Here 8 films that contain nitrogen appear with their mean nearest-neighbour distance, surface energy and electron affinity, each computed with PBEsol using VASP.

```
crystal          crystal structure    film  mean nearest-neighbour distance (Å)  surface energy (J/m²)  electron affinity (eV)
Y2ScAlN4(11-20)                R3m   4.9 Å                                2.101                   2.51                    2.97
Al5GaN6(10-10)                P31m   4.7 Å                                1.830                   2.49                    3.51
YScInN3(100)                  C2/m  14.7 Å                                2.198                   2.35                    2.71
YN(001)                  rock salt  12.1 Å                                2.353                   1.13                    3.17
YSc2AlInN5(010)               Imm2   4.6 Å                                2.155                   0.98                    2.74
CdGeN2(11-20)                 P3m1   8.2 Å                                1.912                   0.68                    4.96
Ga2PN(11-20)                   R3m   7.0 Å                                2.008                   0.56                    4.30
B3PN2(11-20)                  P3m1   5.5 Å                                1.512                   0.12                    4.21
```

The electron affinity ranges from 2.71 eV for YScInN3(100) to 4.96 eV for CdGeN2(11-20). A larger mean nearest-neighbour distance tends to go with a smaller electron affinity. YN(001) breaks the pattern relative to YSc2AlInN5(010). Its mean nearest-neighbour distance is larger (2.353 Å against 2.155 Å), and still its electron affinity is larger (3.17 eV against 2.74 eV). Averaged over the 4 crystals that contain yttrium, the electron affinity is 2.90 eV. The remaining crystals average 4.25 eV.